### Density of states near the Fermi level and change in volume per atom of phosphorus-doped crystals

The table below lists the density of states near the Fermi level and change in volume per atom of 10 phosphorus-doped crystals. I calculated all values with GFN1-xTB in tblite.

| crystal | crystal structure | defect | DOS within 0.4 eV of the Fermi level (states/eV per atom) | change in volume (%) |
|---|---|---|---|---|
| Si4GeSnC4 | P3m1 | P-doped, cell of 30 atoms | 0.116 | 3.387 |
| Si3Ge2C | P3m1 | P-doped, +2.25% biaxial strain in the (0001) plane, cell of 24 atoms | 0.163 | 0.867 |
| Nb3S4 | P6_3/m | P-doped, cell of 28 atoms | 0.950 | -0.358 |
| Si2Ge7Sn | R3m | P-doped, cell of 30 atoms | 0.147 | -0.637 |
| Ge | diamond | P-doped, cell of 32 atoms | 0.140 | -0.655 |
| Si3C | P-4m2 | P-doped, +1.2% biaxial strain in the (001) plane, cell of 32 atoms | 0.127 | -0.759 |
| SiGe5C2 | P-42m | P-doped, cell of 32 atoms | 0.102 | -0.819 |
| SiGe6C | P3m1 | P-doped, cell of 32 atoms | 0.159 | -0.970 |
| TaMo3S8 | P-6m2 | P-doped, cell of 36 atoms | 0.365 | -1.027 |
| Si5Ge3SnC3 | P3m1 | P-doped, cell of 36 atoms | 0.121 | -1.534 |

The highest density of states near the Fermi level in the table belongs to P-doped Nb3S4 (0.950 states/eV per atom), the lowest to P-doped SiGe5C2 (0.102 states/eV per atom). In this table, change in volume per atom and density of states near the Fermi level are not related in any clear way. A mean density of states near the Fermi level of 0.134 states/eV per atom holds for the 7 crystals that contain silicon, and one of 0.485 states/eV per atom for all others.